The mean nearest-neighbour distance, maximum atomic spin moment and density of states near the Fermi level of 15 films that contain cobalt were calculated with PBEsol, using the unnamed code, and are collected in the table.

| crystal | crystal structure | film | mean nearest-neighbour distance (Å) | max. spin moment of an atom (μB) | DOS within 0.2 eV of the Fermi level (states/eV per atom) |
|---|---|---|---|---|---|
| MnAlCo2(110) | Heusler | 8.0 Å | 2.3886 | 3.01 | 0.95 |
| FeCo2Ni4(11-20) | R-3m | 3.7 Å | 2.3186 | 2.83 | 1.38 |
| CoRu3Mo3(11-20) | R3m | 5.4 Å | 2.5120 | 0.96 | 1.24 |
| Co6Ru(001) | C2/m | 11.0 Å | 2.4049 | 1.82 | 1.45 |
| FeCo8(100) | I4/mmm | 14.8 Å | 2.3954 | 2.57 | 1.10 |
| MnCo2Si(110) | Heusler | 3.9 Å | 2.3420 | 3.14 | 0.90 |
| FeCoB2(100) | Pmn2_1 | 7.5 Å | 1.9236 | 1.82 | 0.60 |
| CoRh(100) | – | 8 Å, Co at the surface | 2.4689 | 1.90 | 1.45 |
| Fe3CoNiPd(010) | Cm | 7.2 Å | 2.4243 | 2.92 | 1.00 |
| CoCu(001) | P2/m | 6.1 Å | 2.4077 | 1.72 | 1.02 |
| Mn2Fe3Co5Ni5(010) | – | 9 Å, Mn at the surface | 2.4280 | 3.18 | 1.20 |
| TiCoGe(10-10) | P-62m | 5.3 Å | 2.4351 | 0.74 | 1.11 |
| ThCo2Si2(100) | I4/mmm | 4.0 Å | 2.2723 | 0.00 | 0.54 |
| Al6CoNiRu4(010) | Cmmm | 6.2 Å | 2.5066 | 0.00 | 0.75 |
| Co2NiPd(11-20) | R-3m | 5.1 Å | 2.3733 | 1.89 | 1.35 |

The maximum atomic spin moment does not follow the mean nearest-neighbour distance in any evident way in these data. Compare Co6Ru(001) and Mn2Fe3Co5Ni5(010): the mean nearest-neighbour distance is 2.4049 Å and 2.4280 Å, practically the same, but the maximum atomic spin moment is 1.82 μB and 3.18 μB.